Table of minimum direct gap and electron affinity for films that contain potassium

The table below lists the minimum direct gap and electron affinity of 9 films that contain potassium, all calculated with r2SCAN in GPAW.

```
crystal	crystal structure	film	minimum direct gap (eV)	electron affinity (eV)
K2PtBr6(111)	Fm-3m	6.1 Å	1.9	4.760
KSn2AsBr2(11-20)	P-6m2	8.3 Å	0.9	3.463
KCdSb(100)	P4/nmm	9.6 Å	0.8	2.503
KBiS2(11-20)	R-3m	12.3 Å	2.2	2.381
KYS2(11-20)	R-3m	6.1 Å	2.2	2.294
KH2N(100)	P4_2/ncm	12.4 Å	2.5	1.089
KCl(110)	rock salt	11.0 Å	5.1	0.933
RbK2Cl3(010)	Immm	9.5 Å	5.6	0.799
K2HBrO(100)	P2_1/m	12.6 Å	4.1	0.668
```

The largest electron affinity belongs to K2PtBr6(111) (4.760 eV), the smallest to K2HBrO(100) (0.668 eV). Electron affinity and minimum direct gap tend to move in opposite directions here. The crystals with a larger electron affinity mostly show a smaller minimum direct gap. K2PtBr6(111) and KCdSb(100) go against this. K2PtBr6(111) has the larger electron affinity of the two (4.760 eV against 2.503 eV), yet its minimum direct gap is larger: 1.9 eV against 0.8 eV. The 3 crystals that contain bromine have a mean electron affinity of 2.964 eV, the others one of 1.667 eV.